# Calculated maximum gap near the Fermi level and maximum shift of a host atom of point defects in crystals that contain gold

This memo covers 6 point defects in crystals that contain gold. Their maximum gap near the Fermi level and maximum shift of a host atom were calculated with the unnamed code using PBEsol, and the results are tabulated below.

```
crystal	crystal structure	defect	max. gap near the Fermi level (eV)	max. shift of a host atom (Å)
Sc2Au2GeSn	P-4m2	Sc vacancy (site 1 of 2), cell of 23 atoms	0.305	0.1
Cs4Au6S5	P31m	Au vacancy, cell of 29 atoms	2.057	0.3
RbAuIBr2	P-1	Rb interstitial, cell of 31 atoms	0.793	1.8
SrCaAu4O8	I-4	O vacancy (site 1 of 2), cell of 27 atoms	1.154	0.3
Zr2AuIrSn2	R3m	Au vacancy, cell of 23 atoms	0.682	0.2
AgAuO	Cmme	Au-on-Ag antisite, cell of 24 atoms	0.421	0.2
```

The largest maximum gap near the Fermi level belongs to the Au vacancy in Cs4Au6S5 (2.057 eV) and the smallest to the Sc vacancy in Sc2Au2GeSn (0.305 eV). Crystals whose maximum shift of a host atom is larger mostly show a larger maximum gap near the Fermi level as well. Compare the Rb interstitial in RbAuIBr2 with the Au vacancy in Cs4Au6S5: maximum shift of a host atom 1.8 Å against 0.3 Å, maximum gap near the Fermi level 0.793 eV against 2.057 eV. Here the larger maximum shift of a host atom comes with a smaller maximum gap near the Fermi level, contrary to the tendency.